Crystals of space group P4/mbm: formation energy and lattice parameter c

The following table collects formation energy and lattice parameter c for 13 crystals of space group P4/mbm. These are calculated values, obtained with PET-OMAD-S using UPET.

```
crystal   formation energy (eV/atom)   c (Å)
YB2C2                          -0.50  3.5065
Ca3Hg2                         -0.52  4.1392
Ca2Au2Pb                       -0.69  3.7644
Ta3Ga2                         -0.33  3.4773
Ta3Be2                         -0.17  3.3205
Li2HCl                         -0.90  3.0028
Hf3Ge2                         -0.77  3.6589
La2InRh2                       -0.71  3.9000
Mo3B2                          -0.43  3.1272
ScB2C2                         -0.42  3.2033
Li2Sn5                         -0.24  3.0698
Li2Pb5                         -0.12  3.2703
LaB2C2                         -0.35  3.9619
```

Knowing the lattice parameter c of a crystal here tells us little about its formation energy. The formation energy of Li2Pb5, -0.12 eV/atom, is the highest in the table, while that of Li2HCl, -0.90 eV/atom, is the lowest. In ScB2C2 -0.42 eV/atom, YB2C2 -0.50 eV/atom, LaB2C2 -0.35 eV/atom, where only one element changes down a group, we might expect a steady trend in the formation energy, but there is none.